Calculated values of minimum direct gap, maximum zone-centre phonon frequency without LO shift and mean nearest-neighbour distance are given for 6 crystals of two elements. The calculations used HISS in the unnamed plane-wave code.

| crystal | structure | minimum direct gap (eV) | max. phonon at Γ, no LO shift (cm⁻¹) | mean nearest-neighbour distance (Å) |
|---|---|---|---|---|
| CdO | rock salt | 3.4 | 258.54 | 2.34 |
| ZnS | rock salt | 4.0 | 42.13 | 2.53 |
| Cu3N | ReO3 type | 2.0 | 682.01 | 1.91 |
| MgO2 | Pa-3 | 8.1 | 1049.98 | 1.65 |
| TiO2 | P4_2/mnm | 4.2 | 858.48 | 1.93 |
| Li3N | ReO3 type | 3.2 | 697.36 | 1.92 |

The maximum zone-centre phonon frequency without LO shift and the mean nearest-neighbour distance broadly run in opposite directions: crystals with a higher maximum zone-centre phonon frequency without LO shift generally have a smaller mean nearest-neighbour distance. TiO2 and Cu3N run against this: TiO2 has the higher maximum zone-centre phonon frequency without LO shift (858.48 cm⁻¹ against 682.01 cm⁻¹), yet its mean nearest-neighbour distance is larger, 1.93 Å against 1.91 Å. The largest mean nearest-neighbour distance belongs to ZnS and the smallest mean nearest-neighbour distance to MgO2.